## Computed values of mean nearest-neighbour distance, formation energy and density in crystals that contain titanium

VASP was used with PBEsol to calculate mean nearest-neighbour distance, formation energy and density. The calculations cover 7 crystals that contain titanium. The table below gives the results.

```
crystal              mean nearest-neighbour distance (Å)  formation energy (eV/atom)  density (g/cm³)
SrTiZn4Sb4 (P2/m)                                 2.7650                     -0.2052             6.59
Ti4Al3Ru (Im-3m)                                  2.7060                     -0.3568             5.08
TiNi (P4/mmm)                                     2.5700                     -0.3665             6.78
Ti4Pt4SiGe3 (P-43m)                               2.5415                     -0.9205             9.85
Ti3AlN4 (P-43m)                                   1.9346                     -1.4205             4.08
Ti3GaN2 (P6_3/mmc)                                2.1772                     -1.5514             5.78
ZrTi2VO8 (Cm)                                     1.8561                     -3.0304             4.07
```

The formation energy and the mean nearest-neighbour distance mostly rise together. Where the formation energy is higher, the mean nearest-neighbour distance is usually larger too. The tendency does not hold for every pair. For Ti3AlN4, the formation energy is higher than for Ti3GaN2 (-1.4205 eV/atom and -1.5514 eV/atom), but the mean nearest-neighbour distance is smaller (1.9346 Å and 2.1772 Å).